**Computed work function and density of states near the Fermi level of selected films that contain tantalum**

We calculated the work function and density of states near the Fermi level of 8 films that contain tantalum with LDA, using SIESTA 5.4.2. The table shows the results. The crystal structures had been relaxed with PBEsol before these calculations.

```
crystal          crystal structure                    film  work function (eV)  DOS within 0.2 eV of the Fermi level (states/eV per atom)
ZrTaN2(010)                   C2/m                   7.6 Å                 3.6                                                        0.6
ZrTa2C3(001)                I4/mmm                   6.8 Å                 3.7                                                        0.3
TaWMo(100)                       –  8 Å, Mo at the surface                 3.8                                                        1.0
TaVC2(10-10)                  R-3m                   4.4 Å                 4.0                                                        0.7
HfTa3(010)                    Cmmm                  11.8 Å                 4.0                                                        1.4
TaC(110)                 rock salt                   9.4 Å                 4.1                                                        0.4
TaP(11-20)                 WC type                  11.5 Å                 4.3                                                        0.4
ZrTaIr2Si2(100)             Pmn2_1                   5.8 Å                 4.5                                                        0.9
```

The work function ranges from 3.6 eV for ZrTaN2(010) to 4.5 eV for ZrTaIr2Si2(100). For these crystals, knowing the density of states near the Fermi level says little about the work function.